Volume per atom and band gap of crystals of four elements

For 9 crystals of four elements, we calculated the volume per atom and band gap with r2SCAN, using the unnamed code. The results are collected in the table below.

```
crystal             volume per atom (Å³)  band gap (eV)
Zn2Cd4Te5S (P1)                   31.005           1.18
Zn2Cd2Te3Se (C2)                  30.093           1.30
In4As2PN (Cm)                     24.054           0.00
HfTi2MoSi4 (Pm)                   15.055           0.00
VPdSiGe (Pm)                      14.908           0.00
FeNiRu2Si8 (R3m)                  13.799           0.00
TiSiGe2N4 (I-4)                   13.207           0.00
Ti2Co2MoSi3 (Cmcm)                13.149           0.00
Zr2SiGeO8 (Cmm2)                  10.600           3.16
```

Of all entries, Zn2Cd4Te5S shows the largest volume per atom and Zr2SiGeO8 the smallest, at 31.005 Å³ and 10.600 Å³ respectively. The band gap does not follow the volume per atom in any evident way here.